## Calculated lattice parameter a and lattice parameter b of crystals of space group C222 that contain ruthenium

Below are 9 crystals of space group C222 that contain ruthenium. For each one, VASP calculations at the PBEsol level give the lattice parameter a and lattice parameter b shown.

| crystal | a (Å) | b (Å) |
|---|---|---|
| Al8Cu3Ru | 4.91 | 8.46 |
| Al8Cu2PtRu | 5.00 | 8.50 |
| Co2NiCu2Ru3 | 5.08 | 7.28 |
| NiCu2Ir2Ru3 | 5.20 | 7.56 |
| NiCu2Ru3Mo2 | 5.21 | 7.72 |
| TiV2RuO8 | 5.36 | 9.15 |
| ZrHfRu2O8 | 5.52 | 10.17 |
| Hf2TiRuO8 | 5.53 | 9.92 |
| Hf2CoRu3Si4 | 5.59 | 9.36 |

In general, a larger lattice parameter b goes with a larger lattice parameter a in this table. Al8Cu3Ru does not fit this tendency: its lattice parameter b is larger than that of Co2NiCu2Ru3 (8.46 Å against 7.28 Å), yet its lattice parameter a is smaller, 4.91 Å against 5.08 Å. If you average the lattice parameter a over the 5 crystals that contain copper, you get 5.08 Å. For the remaining crystals you get 5.50 Å. Of all entries, Hf2CoRu3Si4 shows the largest lattice parameter a (5.59 Å) and Al8Cu3Ru the smallest (4.91 Å).